Band gap, ionisation energy and mean nearest-neighbour distance across films with (100) faces

Take 7 films with (100) faces. Their band gap, ionisation energy and mean nearest-neighbour distance, as listed below, were obtained from PBE calculations in Quantum ESPRESSO.

| crystal | crystal structure | film | band gap (eV) | ionisation energy (eV) | mean nearest-neighbour distance (Å) |
|---|---|---|---|---|---|
| MgZnF4(100) | P-42_1m | 9.5 Å | 4.591 | 9.0 | 1.986 |
| YTaO4(100) | P2_1 | 10.3 Å | 3.118 | 6.8 | 2.006 |
| ZrTiO4(100) | C2/m | 15.4 Å | 1.939 | 6.0 | 1.979 |
| Cd3TeSeS(100) | Imm2 | 6.6 Å | 1.197 | 5.4 | 2.623 |
| AlFeF5(100) | Immm | 3.6 Å | 0.546 | 5.4 | 1.803 |
| Sc2GeTe4(100) | I-4m2 | 8.9 Å | 0.601 | 4.8 | 2.816 |
| Cs2S3(100) | Cmc2_1 | 3.9 Å | 1.526 | 4.2 | 2.562 |

MgZnF4(100) has the highest ionisation energy here, 9.0 eV. Cs2S3(100) has the lowest, 4.2 eV. Now compare the ionisation energy with the band gap. Crystals whose ionisation energy is higher mostly have a larger band gap too. This is a tendency, not a strict rule. Compare AlFeF5(100) with Cs2S3(100). The ionisation energy is 5.4 eV for AlFeF5(100) and 4.2 eV for Cs2S3(100). The band gap is 0.546 eV for AlFeF5(100) and 1.526 eV for Cs2S3(100). So here the trend breaks, since the band gap of AlFeF5(100) is smaller.